Below are volume per atom and effective hole mass of 10 crystals of four elements, calculated with r2SCAN+rVV10 using the unnamed plane-wave code.

| crystal | structure | volume per atom (Å³) | hole mass (mₑ) |
|---|---|---|---|
| Sc2TaNbO8 | I-4 | 10.79 | 1.758 |
| TaNbAg2O6 | R-3 | 12.00 | 1.758 |
| SiGe3Sn4O16 | Imm2 | 10.44 | 1.430 |
| ScPbAsBr2 | P-6m2 | 38.20 | 1.168 |
| GaInSeS2 | Cmc2_1 | 23.34 | 0.825 |
| CaWPb2O6 | I4/m | 13.90 | 0.746 |
| RbY2CuS4 | Cmcm | 23.05 | 0.746 |
| SnPbSeS | Pmc2_1 | 26.47 | 0.467 |
| GeBi3SbSe7 | P3m1 | 27.44 | 0.262 |
| HgSnPb4Se6 | P-3m1 | 27.53 | 0.240 |

For the 4 entries that contain selenium, the mean effective hole mass comes to 0.449 mₑ, while the rest come to 1.268 mₑ. Crystals with a larger effective hole mass mostly have a smaller volume per atom. Compare ScPbAsBr2 with SnPbSeS. ScPbAsBr2 has the larger effective hole mass, 1.168 mₑ against 0.467 mₑ, and still its volume per atom of 38.20 Å³ is larger than the 26.47 Å³ of SnPbSeS.